### Crystals of space group P6_3mc: elastic constant C33 and Debye temperature

The table below lists the elastic constant C33 and Debye temperature of 10 crystals of space group P6_3mc, calculated with PET-OMat-S in UPET. Unlike the other columns, the mean atomic mass was not calculated but taken from the formula.

| crystal | C33 (GPa) | elastic Debye temperature (K) | mean atomic mass (u) |
|---|---|---|---|
| SiC | 531 | 1143 | 20.05 |
| FeBC | 199 | 747 | 26.22 |
| CrAlMoC | 297 | 584 | 46.73 |
| SnC | 273 | 478 | 65.36 |
| Ga4SbAs3 | 118 | 288 | 78.18 |
| LiMgSb | 40 | 249 | 51.00 |
| CaAuSb | 37 | 198 | 119.60 |
| KSnAs | 34 | 197 | 77.58 |
| Cs3K3ZnSe4 | 19 | 136 | 81.57 |
| SiPb3 | 42 | 81 | 162.42 |

- Looking down the columns, the crystals with the higher Debye temperature usually have the lower mean atomic mass.
- Compare SnC and LiMgSb: the Debye temperature is higher for SnC (478 K, against 249 K), but the mean atomic mass is higher (65.36 u, against 51.00 u).
- The Debye temperature ranges from 81 K for SiPb3 to 1143 K for SiC.
- Taking the 4 crystals that contain carbon on their own, their Debye temperature averages 738 K, against 192 K for the rest.